Calculated values (mBJ, VASP 6.6.1) of the band gaps are tabulated for 11 crystals that contain potassium. Relaxation of the structures had been done with PBE in advance. Unlike the other columns, the mean atomic mass is fixed by the formula.

| crystal | structure | mean atomic mass (u) | band gap (eV) |
|---|---|---|---|
| K2NaScF6 | P4/mmm | 26 | 5.985 |
| KNiF3 | cubic perovskite | 31 | 6.393 |
| KFeTe2 | C2/c | 88 | 0.589 |
| KNaNbSbO6 | F-43m | 37 | 3.091 |
| K2TiHgTe4 | I-42m | 105 | 1.533 |
| KNbS3 | R3m | 46 | 0.812 |
| KLaHf2O6 | Amm2 | 63 | 3.717 |
| KLiTaNbO6 | R3 | 42 | 3.469 |
| Cs3KAg2Bi2 | Pm | 134 | 1.442 |
| K2AgSb | Cmcm | 77 | 1.912 |
| K2LiSb | Cmcm | 52 | 1.804 |

Band gap: maximum for KNiF3 (6.393 eV), minimum for KFeTe2 (0.589 eV). Where the band gap is larger, the mean atomic mass is mostly lower. Against the tendency, the mean atomic mass of K2AgSb is higher than that of KNbS3 (77 u against 46 u), although K2AgSb has the larger band gap (1.912 eV against 0.812 eV).

Calculations like these leave open whether all of the crystals can be made, and some of them exist only on paper.